**Crystals that contain arsenic: Young's modulus, band gap and density**

Calculations with PBE in CP2K gave the Young's modulus, band gap and density listed here. The table holds 15 crystals that contain arsenic. Mean atomic mass comes from the formula alone. No calculation is needed.

| crystal | structure | Young's modulus (GPa) | mean atomic mass (u) | band gap (eV) | density (g/cm³) |
|---|---|---|---|---|---|
| Na4NbSbAs4 | I222 | 22.2 | 60.63 | 1.2 | 3.41 |
| GaAuAsCl | I2_12_12_1 | 35.4 | 94.27 | 0.2 | 5.59 |
| In3Sb2As | I-4m2 | 52.5 | 110.48 | 0.0 | 5.32 |
| Sr2AsH | P4/mmm | 61.4 | 62.79 | 0.0 | 3.85 |
| LiAsSe2 | R-3m | 72.7 | 59.95 | 0.8 | 4.73 |
| La2AsClF2 | P4mm | 80.7 | 71.03 | 0.2 | 5.64 |
| Al4SbAs2P | I-42m | 97.8 | 51.31 | 1.2 | 3.49 |
| CdAs2O6 | P-31m | 144.2 | 39.81 | 1.6 | 5.60 |
| CaAs2O6 | P-31m | 153.7 | 31.77 | 2.9 | 4.33 |
| HfAs | rock salt | 156.8 | 126.71 | 0.0 | 10.56 |
| NiPtAs4 | P2_1/c | 174.4 | 92.24 | 0.0 | 8.72 |
| ZrCoAs | half-Heusler | 204.5 | 75.03 | 1.2 | 7.45 |
| Nb3V3As2 | R32 | 227.3 | 72.67 | 0.0 | 7.88 |
| TaAs | NiAs type | 254.2 | 127.94 | 0.0 | 12.13 |
| OsAs2 | Pnnm | 289.6 | 113.36 | 0.5 | 10.74 |

As a rule, a higher density comes with a higher Young's modulus. The rule is not strict. GaAuAsCl and Al4SbAs2P are one exception. The density of GaAuAsCl is higher (5.59 g/cm³ against 3.49 g/cm³). But its Young's modulus is lower (35.4 GPa against 97.8 GPa).